For 9 point defects in crystals that contain sodium I computed the defect formation energy and density of states near the Fermi level using PBEsol as implemented in GPAW 26.7.0. The values are collected below.

```
crystal	crystal structure	defect	defect formation energy (eV)	DOS within 0.4 eV of the Fermi level (states/eV per atom)
NaZnSb	P4/nmm	Na interstitial, −1.5% biaxial strain in the (001) plane, cell of 25 atoms	1.07	0.17
NaMg4Sc	F-43m	C interstitial, cell of 25 atoms	0.92	0.75
NaYAsBr	P4/mmm	Y interstitial, cell of 33 atoms	2.27	0.20
NaAlSi	P4/nmm	O interstitial, cell of 25 atoms	-3.28	0.17
Na2HgSn	F-43m	Sn vacancy, cell of 31 atoms	0.74	0.24
Na6TlBi	R-3m	Na vacancy (next to 1 Bi, 10 Na and 3 Tl), cell of 31 atoms	0.45	0.41
Na2Mn2CS	P4mm	C-on-S antisite, cell of 24 atoms	1.98	0.64
NaYPd10	P6/mmm	Pd vacancy (8-fold site), cell of 35 atoms	1.28	0.85
Na4MgAu	I422	Au vacancy, cell of 23 atoms	1.32	0.41
```

The defect formation energy and the density of states near the Fermi level appear unrelated here. The highest defect formation energy here belongs to the Y interstitial in NaYAsBr, at 2.27 eV. At the other end is the O interstitial in NaAlSi, with -3.28 eV.